The rows hold 12 crystals of three elements. Their formation energy, volume per atom and density are calculated values, obtained with SevenNet-0 in SevenNet. Mean atomic masses follow from the formulas. They are not results of the calculations.

<table>
<tr><th>crystal</th><th>structure</th><th>formation energy (eV/atom)</th><th>volume per atom (Å³)</th><th>density (g/cm³)</th><th>mean atomic mass (u)</th></tr>
<tr><td>TiSiO4</td><td>I4_1md</td><td>−2.78</td><td>9.29</td><td>4.170</td><td>23.3</td></tr>
<tr><td>Ta3W2N5</td><td>P-6m2</td><td>−0.66</td><td>10.67</td><td>15.254</td><td>98.1</td></tr>
<tr><td>ScCuF4</td><td>R-3m</td><td>−2.77</td><td>12.55</td><td>4.069</td><td>30.7</td></tr>
<tr><td>Ni3RuSi4</td><td>Pm</td><td>−0.56</td><td>12.64</td><td>6.395</td><td>48.7</td></tr>
<tr><td>TiAuPd</td><td>Cmmm</td><td>−0.55</td><td>16.46</td><td>11.814</td><td>117.1</td></tr>
<tr><td>Ba2In2O5</td><td>Ima2</td><td>−2.10</td><td>17.74</td><td>6.075</td><td>64.9</td></tr>
<tr><td>Zr10Al3Sb3</td><td>P-62m</td><td>−0.58</td><td>22.01</td><td>6.407</td><td>84.9</td></tr>
<tr><td>BaInF3</td><td>cubic perovskite</td><td>−2.44</td><td>22.33</td><td>4.597</td><td>61.8</td></tr>
<tr><td>Sc2CdS4</td><td>spinel</td><td>−1.58</td><td>22.69</td><td>3.456</td><td>47.2</td></tr>
<tr><td>CsPbF3</td><td>Amm2</td><td>−2.52</td><td>23.12</td><td>5.705</td><td>79.4</td></tr>
<tr><td>K2SeO</td><td>P-6m2</td><td>−0.89</td><td>28.12</td><td>2.556</td><td>43.3</td></tr>
<tr><td>LaAgTe2</td><td>R-3m</td><td>−0.97</td><td>31.54</td><td>6.606</td><td>125.5</td></tr>
</table>

At the top for density stands Ta3W2N5, with 15.254 g/cm³. At the bottom stands K2SeO, with 2.556 g/cm³. Crystals with a higher mean atomic mass tend to have a higher density. Sc2CdS4 breaks the tendency. With 47.2 u, its mean atomic mass is higher than the 23.3 u of TiSiO4. Its density of 3.456 g/cm³ is lower than the 4.170 g/cm³ of TiSiO4. Sc2CdS4 has heavier atoms than TiSiO4 and is still less dense. The larger volume per atom of Sc2CdS4 accounts for this: 22.69 Å³ against 9.29 Å³.